**Crystals of space group Pmm2: lattice parameter c and transverse speed of sound**

The following values of lattice parameter c and transverse speed of sound were calculated for 14 crystals of space group Pmm2 with r2SCAN, using VASP.

```
crystal     c (Å)  transverse speed of sound (km/s)
In4BiSbP2  6.3054                              2.06
Hg4TeSe3   6.2788                              1.31
Cd4TeSe3   6.2232                              1.64
In4As3P    6.0462                              2.39
CdHgSeS    6.0149                              1.52
In2AsP     5.9947                              2.49
Ga4Sb3P    5.9375                              2.71
Ga4SbAs3   5.7675                              2.86
In4SbP2N   5.7309                              2.41
Al4SbAs2P  5.7291                              3.46
LuZrHf2    5.6849                              2.29
Al4As3P    5.6183                              3.72
Ga4As3P    5.6041                              3.18
AlGaPN     4.9004                              4.39
```

Across the table, the transverse speed of sound generally falls as the lattice parameter c rises. The tendency does not hold for Ga4Sb3P and LuZrHf2. Although Ga4Sb3P has the larger lattice parameter c, 5.9375 Å compared with 5.6849 Å, its transverse speed of sound of 2.71 km/s is higher than the 2.29 km/s of LuZrHf2.

The tendency also fails for In4BiSbP2 relative to CdHgSeS. With a larger lattice parameter c of 6.3054 Å compared with 6.0149 Å, In4BiSbP2 nevertheless shows a higher transverse speed of sound, 2.06 km/s against 1.52 km/s. The highest transverse speed of sound in the table belongs to AlGaPN, at 4.39 km/s. The lowest transverse speed of sound belongs to Hg4TeSe3, at 1.31 km/s.